The effective electron mass and effective hole mass of 11 crystals of four elements are given in the table. All of them were obtained from calculations with PBE in GPAW. Before these calculations, the structures were relaxed with r2SCAN, which is a different method from the one used for the values here.

| crystal | structure | electron mass (mₑ) | hole mass (mₑ) |
|---|---|---|---|
| Mg3ZnCd2Te6 | P31m | 0.1 | 0.29 |
| Zn2CdHgS4 | Cm | 0.1 | 0.32 |
| Zn2Cd9HgS12 | Cm | 0.1 | 0.34 |
| Mg2HgPbSe4 | P3m1 | 0.1 | 0.31 |
| InCdS2Cl | P2/m | 0.2 | 1.09 |
| AlCdS2Cl | P2/m | 0.3 | 0.90 |
| Mg3Be3Cd2S8 | Cmm2 | 0.3 | 0.62 |
| PbSbAsO6 | P312 | 0.3 | 0.64 |
| Tl3AsSe2S | Cm | 0.4 | 0.41 |
| Ba2ZrTiO6 | P4/mmm | 0.6 | 1.27 |
| ZrSi2GeO8 | C2/m | 0.9 | 1.53 |

The effective electron mass and the effective hole mass mostly move together in this table, with a larger effective electron mass usually meaning a larger effective hole mass. Compare Tl3AsSe2S with InCdS2Cl: the effective electron mass is 0.4 mₑ for Tl3AsSe2S and 0.2 mₑ for InCdS2Cl, so Tl3AsSe2S has the larger effective electron mass. Even so, its effective hole mass of 0.41 mₑ is smaller than the 1.09 mₑ of InCdS2Cl. The effective hole mass ranges from 0.29 mₑ for Mg3ZnCd2Te6 up to 1.53 mₑ for ZrSi2GeO8. One caution: a calculation of this kind does not show that a crystal can be made. Some of the ones here exist only on paper.